Density, Fermi velocity and volume per atom of crystals of two elements

I run HSE03 calculations in the unnamed code for 10 crystals of two elements, and the table shows the resulting density, Fermi velocity and volume per atom.

<table>
<tr><th>crystal</th><th>structure</th><th>density (g/cm³)</th><th>mean Fermi velocity (×10⁵ m/s)</th><th>volume per atom (Å³)</th></tr>
<tr><td>ZnSe</td><td>rock salt</td><td>6.30</td><td>4.15</td><td>19.0</td></tr>
<tr><td>TiAl</td><td>P4/mmm</td><td>3.87</td><td>5.00</td><td>16.1</td></tr>
<tr><td>TiMo3</td><td>Immm</td><td>9.02</td><td>5.75</td><td>15.4</td></tr>
<tr><td>WMo3</td><td>Immm</td><td>12.61</td><td>7.82</td><td>15.5</td></tr>
<tr><td>VMo3</td><td>Immm</td><td>9.50</td><td>7.84</td><td>14.8</td></tr>
<tr><td>WN</td><td>WC type</td><td>16.34</td><td>8.04</td><td>10.1</td></tr>
<tr><td>NbMo3</td><td>Immm</td><td>9.91</td><td>8.30</td><td>16.0</td></tr>
<tr><td>AlNi</td><td>CsCl type</td><td>6.04</td><td>9.09</td><td>11.8</td></tr>
<tr><td>CoSi2</td><td>fluorite</td><td>5.13</td><td>9.40</td><td>12.4</td></tr>
<tr><td>AlPt</td><td>CsCl type</td><td>12.78</td><td>10.88</td><td>14.4</td></tr>
</table>

The Fermi velocity ranges from 4.15 ×10⁵ m/s for ZnSe up to 10.88 ×10⁵ m/s for AlPt. On the whole, the Fermi velocity falls as the volume per atom rises: where the volume per atom is larger, the Fermi velocity tends to be lower. AlPt and WN go against this: AlPt has the larger volume per atom (14.4 Å³ against 10.1 Å³), yet its Fermi velocity is higher, 10.88 ×10⁵ m/s against 8.04 ×10⁵ m/s. TiAl has a Fermi velocity of 5.00 ×10⁵ m/s and NbMo3 one of 8.30 ×10⁵ m/s, although their volume per atom is almost the same (16.1 Å³ and 16.0 Å³).